For 8 crystals of space group P2/m we calculated the minimum direct gap and effective hole mass with PBE, using CP2K 2026.2, and the results are collected in the table below. The crystal structures had been relaxed beforehand with PBEsol. The mean atomic mass is not a result of the calculations but follows directly from the formula.

| crystal | minimum direct gap (eV) | hole mass (mₑ) | mean atomic mass (u) |
|---|---|---|---|
| SrCaMg4Bi4 | 0.59 | 0.1 | 106.1 |
| HfSn3O8 | 1.50 | 1.6 | 55.2 |
| Y6ScInN8 | 0.47 | 0.4 | 50.3 |
| Y6ScGaN8 | 0.31 | 0.4 | 47.5 |
| HfTi3O8 | 1.97 | 2.2 | 37.5 |
| HfSi3O8 | 1.76 | 1.7 | 32.6 |
| Li4YNbN4 | 1.05 | 0.5 | 26.6 |
| Li4ScNbN4 | 1.04 | 0.5 | 22.2 |

There is a general tendency for the effective hole mass to be larger where the minimum direct gap is larger. A counterexample is SrCaMg4Bi4, whose minimum direct gap (0.59 eV) is larger than that of Y6ScGaN8 (0.31 eV) but whose effective hole mass (0.1 mₑ) is smaller than the value for Y6ScGaN8 (0.4 mₑ). Of all the crystals listed, HfTi3O8 has the largest minimum direct gap (1.97 eV) and Y6ScGaN8 the smallest (0.31 eV). Averaged over the 3 crystals that contain oxygen, the minimum direct gap is 1.74 eV, whereas the remaining crystals average 0.69 eV.